Table of bulk modulus, Young's modulus, maximum zone-centre phonon frequency without LO shift and mean nearest-neighbour distance for crystals of space group C2/m

For 10 crystals of space group C2/m, the table gives bulk modulus, Young's modulus, maximum zone-centre phonon frequency without LO shift and mean nearest-neighbour distance as calculated with PET-MAD-S 1.6 in UPET.

<table>
<tr><th>crystal</th><th>bulk modulus (GPa)</th><th>Young's modulus (GPa)</th><th>max. phonon at Γ, no LO shift (cm⁻¹)</th><th>mean nearest-neighbour distance (Å)</th></tr>
<tr><td>Sr4NbAlO8</td><td>129</td><td>194</td><td>759.94</td><td>2.108</td></tr>
<tr><td>Ta2Nb2Mo2C3</td><td>234</td><td>263</td><td>652.57</td><td>2.153</td></tr>
<tr><td>YSc4N5</td><td>179</td><td>354</td><td>618.02</td><td>2.220</td></tr>
<tr><td>Li3Os4Si3</td><td>170</td><td>218</td><td>567.35</td><td>2.418</td></tr>
<tr><td>Na6LiCuS4</td><td>30</td><td>40</td><td>483.80</td><td>2.492</td></tr>
<tr><td>NbMo2Si6</td><td>173</td><td>361</td><td>404.46</td><td>2.610</td></tr>
<tr><td>NbWSi4</td><td>175</td><td>366</td><td>389.38</td><td>2.630</td></tr>
<tr><td>Ti2MoSnS8</td><td>37</td><td>69</td><td>384.88</td><td>2.439</td></tr>
<tr><td>Ca4AsPI2</td><td>34</td><td>53</td><td>258.60</td><td>2.996</td></tr>
<tr><td>Pb2SeS</td><td>52</td><td>64</td><td>201.89</td><td>3.019</td></tr>
</table>

Crystals with a higher Young's modulus mostly have a higher bulk modulus as well. Compare NbMo2Si6 with Ta2Nb2Mo2C3: Young's modulus 361 GPa against 263 GPa, bulk modulus 173 GPa against 234 GPa. The Young's modulus of NbMo2Si6 is higher, and still its bulk modulus is lower.

The bulk modulus is highest for Ta2Nb2Mo2C3 and lowest for Na6LiCuS4, at 234 GPa and 30 GPa. The 3 crystals that contain sulfur have a mean bulk modulus of 40 GPa, the others one of 156 GPa.

The calculations do not settle whether these crystals can be made, and some of them have never existed outside paper.